### Crystals of space group C2/m and their minimum direct gap and formation energy

The following table gathers calculated minimum direct gap and formation energy for 14 crystals of space group C2/m. The calculations were performed in VASP at the LDA level.

```
crystal     minimum direct gap (eV)  formation energy (eV/atom)
La2AlGaS6                       0.6                      −1.562
Y6ScInN8                        0.6                      −1.844
AlGa2Au3O6                      0.7                      −1.732
MgSn2O4                         1.0                      −2.055
ScInCu2O4                       1.4                      −2.014
MgZn3O4                         1.9                      −1.999
ScAlInN3                        2.5                      −1.167
Ba4TiSnO8                       2.9                      −3.048
Al3InO6                         3.5                      −2.960
Ca2LaTaO6                       3.5                      −3.475
Sc2O3                           3.8                      −3.889
MgTiO3                          3.9                      −3.261
Li2HfO3                         4.6                      −3.170
Al2O3                           5.1                      −3.440
```

In most cases, the crystal with the higher formation energy of a given pair is the one with the smaller minimum direct gap. Compare ScAlInN3 with Y6ScInN8. With −1.167 eV/atom against −1.844 eV/atom, ScAlInN3 has a higher formation energy, yet its minimum direct gap of 2.5 eV is larger than the 0.6 eV of Y6ScInN8.

Whether each of these crystals can be prepared is not something these calculations can establish, and a number of them exist only in theory.